For 6 crystals of space group Fm-3m that contain silver, the maximum zone-centre phonon frequency without LO shift, electron–phonon coupling constant and lattice parameter a were calculated with PBEsol, using the unnamed plane-wave code. The values are collected below.

```
crystal  max. phonon at Γ, no LO shift (cm⁻¹)  electron–phonon coupling λ  a (Å)
Al7Ag                                     330                        0.42   8.03
LiAg7                                     291                        0.15   8.07
AlAg7                                     198                        0.22   8.08
CuAg7                                     197                        0.15   8.01
InAg7                                     174                        0.18   8.19
InAg6Sn                                   164                        0.33   8.31
```

The maximum zone-centre phonon frequency without LO shift ranges from 164 cm⁻¹ for InAg6Sn up to 330 cm⁻¹ for Al7Ag. Sorting by lattice parameter a roughly sorts by maximum zone-centre phonon frequency without LO shift as well, but in the opposite direction. One case against the tendency: LiAg7 has a lattice parameter a of 8.07 Å and CuAg7 one of 8.01 Å, but the maximum zone-centre phonon frequency without LO shift of LiAg7 (291 cm⁻¹) is higher than that of CuAg7 (197 cm⁻¹). The lattice parameter a is almost equal for LiAg7 (8.07 Å) and AlAg7 (8.08 Å), but the maximum zone-centre phonon frequency without LO shift is 291 cm⁻¹ for the first and 198 cm⁻¹ for the second.